# Crystals that contain indium: band gaps

For 7 crystals that contain indium the calculated band gaps are given below. The calculations used G0W0@LDA and were run in ABINIT 10.8.3. All structures had first been relaxed using PBE. The mean atomic mass is fixed by the formula and is not an output of the calculations.

| crystal | structure | band gap (eV) | mean atomic mass (u) |
|---|---|---|---|
| AlInP2 | P3m1 | 2.11 | 50.9 |
| InAlN2 | P3m1 | 1.86 | 42.5 |
| AlGaInP3 | P3m1 | 1.62 | 50.7 |
| GaInP2 | P-4m2 | 1.32 | 61.6 |
| InP | wurtzite | 1.02 | 72.9 |
| GaInN2 | P3m1 | 0.82 | 53.1 |
| GaInAsP | Pmm2 | 0.40 | 72.6 |

The band gap is largest for AlInP2, with 2.11 eV, and smallest for GaInAsP, with 0.40 eV. Broadly, a larger band gap comes with a lower mean atomic mass in this table, although the pattern is not strict.

Compare AlInP2 and InAlN2: band gap 2.11 eV and 1.86 eV, mean atomic mass 50.9 u and 42.5 u. Here the crystal with the larger band gap has the higher mean atomic mass, against the trend. The 3 crystals that contain aluminium have a mean band gap of 1.86 eV, the others one of 0.89 eV.